Calculated volume per atom, formation energy and band gap of crystals that contain oxygen

Using PBEsol in CP2K, volume per atom, formation energy and band gap were calculated for 17 crystals that contain oxygen, and the table gives the results. The column of mean atomic mass follows from the formula alone. With PBEsol, calculated band gaps usually come out smaller than measured values. As with any calculation of this kind, there is no indication of whether all these crystals can be made. Some exist only on paper.

```json
[
  {"crystal": "K2MgC2O6 (R-3m)", "mean atomic mass (u)": 20.2, "volume per atom (Å³)": 12.3, "formation energy (eV/atom)": -1.9014, "band gap (eV)": 3.895},
  {"crystal": "Sc2AlInO6 (R3)", "mean atomic mass (u)": 32.8, "volume per atom (Å³)": 11.1, "formation energy (eV/atom)": -2.9386, "band gap (eV)": 3.592},
  {"crystal": "NaLaTi2O6 (P4/mmm)", "mean atomic mass (u)": 35.4, "volume per atom (Å³)": 11.6, "formation energy (eV/atom)": -3.1279, "band gap (eV)": 1.879},
  {"crystal": "CaYGaO4 (I4mm)", "mean atomic mass (u)": 37.5, "volume per atom (Å³)": 12.0, "formation energy (eV/atom)": -2.8016, "band gap (eV)": 3.761},
  {"crystal": "ScInO3 (P3m1)", "mean atomic mass (u)": 41.6, "volume per atom (Å³)": 11.8, "formation energy (eV/atom)": -2.4978, "band gap (eV)": 2.017},
  {"crystal": "TaAlO4 (Cmmm)", "mean atomic mass (u)": 45.3, "volume per atom (Å³)": 10.3, "formation energy (eV/atom)": -3.0234, "band gap (eV)": 1.968},
  {"crystal": "SrZrO3 (I4/mcm)", "mean atomic mass (u)": 45.4, "volume per atom (Å³)": 14.0, "formation energy (eV/atom)": -3.3837, "band gap (eV)": 3.611},
  {"crystal": "WMoO6 (P42_12)", "mean atomic mass (u)": 47.0, "volume per atom (Å³)": 13.3, "formation energy (eV/atom)": -2.0954, "band gap (eV)": 0.467},
  {"crystal": "ScCuW2O8 (C2/c)", "mean atomic mass (u)": 50.3, "volume per atom (Å³)": 11.2, "formation energy (eV/atom)": -2.3463, "band gap (eV)": 0.826},
  {"crystal": "BiPO4 (Cmmm)", "mean atomic mass (u)": 50.7, "volume per atom (Å³)": 12.0, "formation energy (eV/atom)": -1.2192, "band gap (eV)": 0.000},
  {"crystal": "Re2MoO9 (Cmmm)", "mean atomic mass (u)": 51.0, "volume per atom (Å³)": 14.6, "formation energy (eV/atom)": -1.8002, "band gap (eV)": 0.000},
  {"crystal": "HfGeO4 (P-42_1m)", "mean atomic mass (u)": 52.5, "volume per atom (Å³)": 11.0, "formation energy (eV/atom)": -2.5882, "band gap (eV)": 2.224},
  {"crystal": "BiVO4 (P4/nbm)", "mean atomic mass (u)": 54.0, "volume per atom (Å³)": 12.8, "formation energy (eV/atom)": -1.9732, "band gap (eV)": 1.381},
  {"crystal": "Ba2HfVO6 (P4/mmm)", "mean atomic mass (u)": 60.0, "volume per atom (Å³)": 13.3, "formation energy (eV/atom)": -3.1309, "band gap (eV)": 0.000},
  {"crystal": "BiFeO3 (cubic perovskite)", "mean atomic mass (u)": 62.6, "volume per atom (Å³)": 11.4, "formation energy (eV/atom)": -1.1878, "band gap (eV)": 0.000},
  {"crystal": "WO2 (rutile)", "mean atomic mass (u)": 71.9, "volume per atom (Å³)": 10.9, "formation energy (eV/atom)": -2.0195, "band gap (eV)": 0.000},
  {"crystal": "CuAuO2 (R-3m)", "mean atomic mass (u)": 73.1, "volume per atom (Å³)": 14.2, "formation energy (eV/atom)": -0.0259, "band gap (eV)": 0.000}
]
```

A tendency is clear: where the band gap is larger, the mean atomic mass is mostly lower. SrZrO3 runs against this: its band gap is larger than that of NaLaTi2O6 (3.611 eV against 1.879 eV), yet its mean atomic mass, 45.4 u, is higher than the 35.4 u of NaLaTi2O6.